For 10 crystals of space group P3m1, the Fermi velocities were calculated with LDA (VWN) using FLEUR, and the table gives the results. Structures come from a prior relaxation with PBE. Unlike the other columns, the mean atomic mass follows directly from the formula.

| crystal | mean atomic mass (u) | mean Fermi velocity (×10⁵ m/s) |
|---|---|---|
| NbAlC2 | 36.0 | 4.097 |
| LaCuO2 | 58.6 | 1.666 |
| Ga2SbN | 68.8 | 4.900 |
| GaBSbAs | 69.3 | 8.333 |
| Co2NiRh | 69.9 | 2.656 |
| YCuTeO | 74.0 | 2.949 |
| NiRhRu2 | 90.9 | 3.304 |
| YAuTeO | 107.4 | 2.928 |
| TaNbGe | 115.5 | 4.219 |
| HgSbSe2 | 120.1 | 2.635 |

No clear link between the mean atomic mass and the Fermi velocity appears in these data. Of the crystals listed, 3 contain antimony. Their mean Fermi velocity is 5.289 ×10⁵ m/s, while that of the others is 3.117 ×10⁵ m/s.